In this round I calculated minimum direct gap, density, Young's modulus and maximum zone-centre phonon frequency without LO shift for 10 elemental crystals using VASP 6.6.1 with r2SCAN, and I list the values here.

| crystal | structure | minimum direct gap (eV) | density (g/cm³) | Young's modulus (GPa) | max. phonon at Γ, no LO shift (cm⁻¹) |
|---|---|---|---|---|---|
| S | P3_121 | 2.71 | 1.945 | 16.47 | 493 |
| Te | R-3 | 0.92 | 5.751 | 24.07 | 138 |
| Te | P3_121 | 0.52 | 5.867 | 27.71 | 142 |
| Te | P3_221 | 0.52 | 5.864 | 27.86 | 142 |
| Ge | P4_2/mnm | 1.20 | 4.644 | 94.29 | 295 |
| Ge | P4_32_12 | 0.73 | 5.753 | 128.44 | 288 |
| Si | Cmcm | 0.78 | 2.154 | 131.33 | 537 |
| Si | diamond | 2.76 | 2.318 | 168.31 | 519 |
| C | Ia-3 | 2.68 | 3.569 | 1110.16 | 1360 |
| C | diamond | 5.85 | 3.529 | 1174.50 | 1323 |

I find the highest Young's modulus for C (diamond), at 1174.50 GPa, and the lowest Young's modulus for S, at 16.47 GPa. As far as I can see, the Young's modulus tends to follow the maximum zone-centre phonon frequency without LO shift: where the maximum zone-centre phonon frequency without LO shift is higher, the Young's modulus is usually higher too. I note an exception in S compared with Te (P3_221): its maximum zone-centre phonon frequency without LO shift is higher (493 cm⁻¹ versus 142 cm⁻¹), while its Young's modulus is lower (16.47 GPa versus 27.86 GPa).